Mean nearest-neighbour distance, density and formation energy for a set of crystals that contain lead

Table 1 lists the mean nearest-neighbour distance, density and formation energy of 14 crystals that contain lead, calculated at the HSE06 level with the unnamed plane-wave code. Unlike the other columns, the mean atomic mass is obtained from the formula rather than from the calculations.

```
crystal      structure  mean atomic mass (u)  mean nearest-neighbour distance (Å)  density (g/cm³)  formation energy (eV/atom)
Pb2Se3S           R-3m                 113.9                               2.7509            6.559                     -0.0042
MgCdPb2Sb4         I-4                 129.8                               2.8484            5.929                     -0.0500
CdCu2PbTeS3         Cm                  83.8                               2.4244            5.749                     -0.3558
HgPb2SeS2        P-3m1                 126.3                               2.9032            8.272                     -0.3795
ZnCu2PbSe4         I-4                  89.4                               2.4720            6.161                     -0.4333
Sn2Pb3S5          R-3m                 101.9                               2.9457            6.570                     -0.4795
Sn2Pb3Se5         R-3m                 125.4                               3.0473            7.301                     -0.5199
BaPb2             Pnma                 183.9                               3.2797            7.881                     -0.5478
Pb5SeS4           C2/m                 124.3                               2.9820            7.611                     -0.5747
SnPb6Se7          R-3m                 136.8                               3.0698            7.811                     -0.5763
MgSn2Pb2Se5       Imm2                 107.1                               2.9054            6.603                     -0.6449
SnPb3O4           I4mm                 100.5                               2.2392            7.940                     -1.1051
BaPb3O4           I4mm                 102.9                               2.3245            7.530                     -1.4089
Ti3Pb2O8          C2/m                  52.8                               1.9870            6.176                     -2.5698
```

- Among the crystals listed, the largest mean nearest-neighbour distance is found for BaPb2, at 3.2797 Å, while Ti3Pb2O8 has the smallest, at 1.9870 Å.
- A larger mean nearest-neighbour distance is, for most entries, accompanied by a higher mean atomic mass.
- One departure from this trend involves Sn2Pb3S5 and Pb2Se3S: although the mean nearest-neighbour distance of Sn2Pb3S5 is larger (2.9457 Å versus 2.7509 Å), its mean atomic mass, 101.9 u, is lower than that of Pb2Se3S, 113.9 u.